The longitudinal speed of sound, elastic constant C11 and maximum zone-centre phonon frequency without LO shift of 17 crystals of space group P6_3/mmc were determined by PBE calculations in VASP and are presented below.

```
crystal   longitudinal speed of sound (km/s)  C11 (GPa)  max. phonon at Γ, no LO shift (cm⁻¹)
NaCuAs                                   4.0      115.2                                253.19
Li3Bi                                    3.4       64.7                                397.17
LiBeAs                                   5.5      183.3                                605.57
K3P                                      3.6       23.2                                163.97
AlInO3                                   7.3      281.0                                738.13
Mg2In2O5                                 6.1      198.8                                648.77
Li3As                                    5.5       87.9                                454.94
GaCuO2                                   6.1      219.8                                717.07
MgGa2P2                                  5.7      133.9                                309.15
K3Bi                                     2.5       20.3                                118.14
ScInO3                                   6.6      246.0                                612.36
In2Cd2O5                                 4.9      157.6                                550.74
YGaO3                                    6.9      231.4                                682.15
GaBiO3                                   5.1      170.0                                649.64
SrCuN                                    4.8      142.8                                263.39
Li3Sb                                    4.5       73.7                                415.32
ScN                                      8.4      215.9                                495.62
```

The maximum zone-centre phonon frequency without LO shift generally follows the elastic constant C11, being higher in crystals whose elastic constant C11 is higher. One departure from the trend concerns NaCuAs and Li3Bi: the elastic constant C11 of NaCuAs is higher (115.2 GPa versus 64.7 GPa), yet its maximum zone-centre phonon frequency without LO shift (253.19 cm⁻¹) is lower than that of Li3Bi (397.17 cm⁻¹). The maximum zone-centre phonon frequency without LO shift ranges from 118.14 cm⁻¹ for K3Bi to 738.13 cm⁻¹ for AlInO3. Substitution down a single group, as in Li3As 454.94 cm⁻¹, Li3Sb 415.32 cm⁻¹, Li3Bi 397.17 cm⁻¹, lowers the maximum zone-centre phonon frequency without LO shift at each step. Separating the 7 crystals that contain oxygen from the rest gives mean maximum zone-centre phonon frequency without LO shift values of 656.98 cm⁻¹ and 347.65 cm⁻¹, respectively.